**Results for crystals of space group Fd-3m that contain sulfur: lattice parameter a and formation energy**

The table lists the lattice parameter a and formation energy of 10 crystals of space group Fd-3m that contain sulfur, calculated with PBE in GPAW 26.7.0. Note on the mass column: these values follow from the formulas and are not calculated results.

| crystal | a (Å) | mean atomic mass (u) | formation energy (eV/atom) |
|---|---|---|---|
| TiS2 | 9.82 | 37 | −1.285 |
| MnS2 | 9.63 | 40 | −0.560 |
| CsW2S6 | 12.62 | 77 | −0.456 |
| Co3S4 | 9.31 | 44 | −0.448 |
| SnS2 | 10.53 | 61 | −0.389 |
| KMo2S6 | 12.60 | 47 | −0.376 |
| KRe2S6 | 12.31 | 67 | −0.195 |
| KFe2S6 | 11.46 | 38 | −0.192 |
| KRu2S6 | 11.84 | 48 | −0.121 |
| KOs2S6 | 12.01 | 68 | −0.094 |

There is a general trend in the table. When the lattice parameter a is larger, the mean atomic mass is in most cases higher as well. Not every pair follows the tendency. TiS2 has the larger lattice parameter a (9.82 Å, compared with 9.31 Å for Co3S4), yet its mean atomic mass is lower (37 u, compared with 44 u). The lattice parameter a of CsW2S6 (12.62 Å) is close to that of KMo2S6 (12.60 Å). Their mean atomic mass, however, differs clearly, at 77 u against 47 u.